We calculated the surface energy, work function, mean nearest-neighbour distance and density of states near the Fermi level for 7 films that contain tin with LDA in SIESTA. The results are given in the table.

| crystal | crystal structure | film | surface energy (J/m²) | work function (eV) | mean nearest-neighbour distance (Å) | DOS within 0.2 eV of the Fermi level (states/eV per atom) |
|---|---|---|---|---|---|---|
| CdSnAs2(11-20) | R-3m | 7.9 Å | 0.732 | 4.784 | 2.71 | 0.4 |
| Ag3Sn(100) | Pmmn | 4.8 Å | 1.066 | 4.699 | 2.89 | 0.5 |
| ZnSnSb2(11-20) | R3m | 6.7 Å | 0.620 | 4.911 | 2.69 | 0.5 |
| Ni3Sn(0001) | P6_3/mmc | 4.2 Å | 2.012 | 4.783 | 2.44 | 1.4 |
| Cu2AuSn3(100) | C2/m | 10.9 Å | 1.099 | 4.445 | 2.61 | 0.4 |
| Sc2Ni2Sn(100) | P4/mbm | 10.5 Å | 1.911 | 2.938 | 2.53 | 0.5 |
| AuSn(11-20) | NiAs type | 6.5 Å | 1.093 | 4.541 | 2.80 | 0.7 |

As a rule, though not without exceptions, the crystals with the larger mean nearest-neighbour distance were those with the lower surface energy. For Ag3Sn(100) compared with ZnSnSb2(11-20), the tendency was reversed. The mean nearest-neighbour distance was 2.89 Å against 2.69 Å, while the surface energy was 1.066 J/m² against 0.620 J/m², so Ag3Sn(100) had the larger mean nearest-neighbour distance and still the higher surface energy. The largest mean nearest-neighbour distance in the table belonged to Ag3Sn(100), at 2.89 Å, while Ni3Sn(0001) had the smallest mean nearest-neighbour distance, at 2.44 Å.